## Computed lattice parameter c, elastic constant C44 and density of crystals of space group I-42d that contain tellurium

I calculated the lattice parameter c, elastic constant C44 and density of 6 crystals of space group I-42d that contain tellurium with r2SCAN in the unnamed plane-wave code, and the results are in the table below. I added the mean atomic mass for comparison. It comes from the formula, not from the calculations.

```json
[
  {"crystal": "LiGaTe2", "c (Å)": 11.84, "mean atomic mass (u)": 82.97, "C44 (GPa)": 22, "density (g/cm³)": 4.58},
  {"crystal": "GaAgTe2", "c (Å)": 12.13, "mean atomic mass (u)": 108.20, "C44 (GPa)": 24, "density (g/cm³)": 5.85},
  {"crystal": "InCuTe2", "c (Å)": 12.49, "mean atomic mass (u)": 108.39, "C44 (GPa)": 30, "density (g/cm³)": 5.94},
  {"crystal": "LiInTe2", "c (Å)": 12.67, "mean atomic mass (u)": 94.24, "C44 (GPa)": 17, "density (g/cm³)": 4.69},
  {"crystal": "AgInTe2", "c (Å)": 12.84, "mean atomic mass (u)": 119.47, "C44 (GPa)": 20, "density (g/cm³)": 5.82},
  {"crystal": "InAuTe2", "c (Å)": 12.87, "mean atomic mass (u)": 141.75, "C44 (GPa)": 23, "density (g/cm³)": 7.06}
]
```

The elastic constant C44 ranges from 17 GPa for LiInTe2 to 30 GPa for InCuTe2. On the whole, the elastic constant C44 tends to be higher where the density is higher. LiInTe2 and LiGaTe2 go against this. The density of LiInTe2 is higher (4.69 g/cm³ against 4.58 g/cm³), but its elastic constant C44 is lower than that of LiGaTe2 (17 GPa against 22 GPa). GaAgTe2 and InCuTe2 are a useful pair here: almost the same density (5.85 g/cm³ versus 5.94 g/cm³), but a clearly different elastic constant C44 (24 GPa versus 30 GPa).